The table below lists the minimum optical phonon frequency, maximum atomic spin moment and maximum zone-centre phonon frequency without LO shift of 9 crystals with the cubic Laves structure, all calculated with PBEsol in VASP 6.6.1.

```
crystal  min. optical phonon at Γ (cm⁻¹)  max. spin moment of an atom (μB)  max. phonon at Γ, no LO shift (cm⁻¹)
YFe2                               151.5                             1.698                                262.58
HfFe2                              147.9                             1.724                                365.78
MnCo2                              145.9                             3.356                                436.43
LuCo2                              115.2                             1.015                                278.67
ThFe2                              110.4                             1.659                                254.00
LuMn2                              102.9                             0.282                                291.90
TiTa2                               44.4                             0.413                                262.27
TaCo2                              -63.6                             0.282                                373.75
NbCo2                              -77.2                             0.000                                367.45
```

The largest maximum atomic spin moment in the table was found for MnCo2 (3.356 μB), the smallest maximum atomic spin moment for NbCo2 (0.000 μB). The minimum optical phonon frequency and the maximum atomic spin moment mostly rose together: crystals with a higher minimum optical phonon frequency generally showed a larger maximum atomic spin moment. YFe2 did not follow this tendency. Its minimum optical phonon frequency was higher than that of MnCo2 (151.5 cm⁻¹ against 145.9 cm⁻¹), yet its maximum atomic spin moment was smaller, at 1.698 μB against 3.356 μB. A negative number in the phonon table denoted an imaginary frequency. We read each such case as a sign that the structure was unstable in this form.